Table of maximum zone-centre phonon frequency without LO shift, minimum optical phonon frequency and band gap for a set of crystals that contain silicon

For 6 crystals that contain silicon, the maximum zone-centre phonon frequency without LO shift, minimum optical phonon frequency and band gap have been calculated with PBEsol, using GPAW 26.7.0. The results are collected in the table below. Unlike the other columns, the mean atomic mass was not calculated but derived from the formula.

```
crystal    structure  mean atomic mass (u)  max. phonon at Γ, no LO shift (cm⁻¹)  min. optical phonon at Γ (cm⁻¹)  band gap (eV)
FeRu2Si      Heusler                 71.52                                307.61                           224.45          0.000
MoSiGe          C2/m                 65.55                                396.41                           162.77          0.000
VCoNiSi3         R3m                 42.14                                384.24                           146.68          0.406
TaWSi2Ge2       P4mm                 94.37                                360.03                           127.85          0.000
Si7Ge             Pm                 33.65                                497.55                            75.94          0.205
SiGe7           Pmm2                 67.06                                388.70                            69.66          0.151
```

Crystals with a higher mean atomic mass tend to have a smaller band gap, although the relation is not strict. This does not hold for VCoNiSi3 and Si7Ge. The mean atomic mass is 42.14 u for VCoNiSi3 and 33.65 u for Si7Ge, while the band gap is 0.406 eV and 0.205 eV, so the band gap of VCoNiSi3 is larger.